A table of defect formation energy and density of states near the Fermi level for point defects in crystals that contain germanium

Using PBE as implemented in VASP, we computed the defect formation energy and density of states near the Fermi level of 10 point defects in crystals that contain germanium, and the table shows them side by side.

| crystal | crystal structure | defect | defect formation energy (eV) | DOS within 0.4 eV of the Fermi level (states/eV per atom) |
|---|---|---|---|---|
| Ti3TaSi2Ge2 | Pmmm | Ti-on-Ta antisite, cell of 32 atoms | -0.7 | 0.62 |
| Ge5As3 | Pm-3m | Ge vacancy (next to 6 Ge), cell of 31 atoms | 0.5 | 0.44 |
| MnCo2Ge | Heusler | Co vacancy, cell of 31 atoms | 0.8 | 0.44 |
| Pd2Pt2Si3Ge | Pm | Pt vacancy (next to 2 Ge, 4 Pd and 4 Si), cell of 31 atoms | 2.1 | 0.28 |
| PdPtGe | Pm | Pt vacancy (site 1 of 3), cell of 26 atoms | 0.4 | 0.25 |
| Li2CdSiGe2 | R3m | Si vacancy, cell of 23 atoms | 0.3 | 0.24 |
| Ge3Sn | P6_3mc | Sn vacancy, cell of 31 atoms | 2.1 | 0.23 |
| Si3Ge3SnC | R3m | Ge vacancy (site 1 of 3), cell of 31 atoms | 2.8 | 0.19 |
| Na2Al2SiGe | P4mm | Na vacancy (next to 4 Al, 1 Ge, 4 Na and 4 Si), cell of 23 atoms | 0.8 | 0.18 |
| Si4GeSn2C5 | P3m1 | C vacancy (site 2 of 5), cell of 35 atoms | 3.0 | 0.15 |

Where the density of states near the Fermi level is higher, the defect formation energy is usually lower. The Co vacancy in MnCo2Ge and the Si vacancy in Li2CdSiGe2 do not fit the pattern. The density of states near the Fermi level of the Co vacancy in MnCo2Ge, 0.44 states/eV per atom, is higher than that of the Si vacancy in Li2CdSiGe2, 0.24 states/eV per atom, but its defect formation energy is higher: 0.8 eV versus 0.3 eV. Those that contain tin, 3 in all, reach a mean density of states near the Fermi level of 0.19 states/eV per atom, while the remaining crystals average 0.35 states/eV per atom.

All defects here carry no charge. Their energies assume that atoms are exchanged with the pure elements.